### Crystals of space group I-4 and their calculated Debye temperature, Poisson's ratio, elastic constant C44 and longitudinal speed of sound

The following table gives Debye temperature, Poisson's ratio, elastic constant C44 and longitudinal speed of sound for 9 crystals of space group I-4. The values were obtained from SevenNet-l3i5+D3(BJ) calculations performed with SevenNet 0.13.0.

```
crystal,elastic Debye temperature (K),Poisson's ratio,C44 (GPa),longitudinal speed of sound (km/s)
LiPbBO4,332.9,0.3138,36.51,4.370
HfZn4SiO8,326.4,0.3849,36.47,5.227
GaCu2BSe4,258.8,0.3440,30.35,4.239
AlCu2BSe4,274.6,0.3446,32.12,4.498
Al4GaAs4P,340.0,0.3220,43.25,5.593
InCu2BSe4,234.6,0.3638,26.28,4.136
Zn4SiSnO8,353.9,0.3724,42.72,5.444
AlInCu2Te4,200.8,0.3425,27.57,3.738
ZrHfSiGeO8,558.0,0.3292,75.05,7.183
```

The table shows a tendency for elastic constant C44 and Debye temperature to increase together: where the elastic constant C44 is higher, the Debye temperature is mostly higher. The tendency does not hold for Al4GaAs4P and Zn4SiSnO8. Although Al4GaAs4P has a higher elastic constant C44 (43.25 GPa, against 42.72 GPa for Zn4SiSnO8), its Debye temperature of 340.0 K is lower than the 353.9 K of Zn4SiSnO8.

In terms of elastic constant C44, ZrHfSiGeO8 (75.05 GPa) and InCu2BSe4 (26.28 GPa) mark the two ends of the range. A mean elastic constant C44 of 51.41 GPa is found for the 3 entries that contain silicon, as against 32.68 GPa for the others.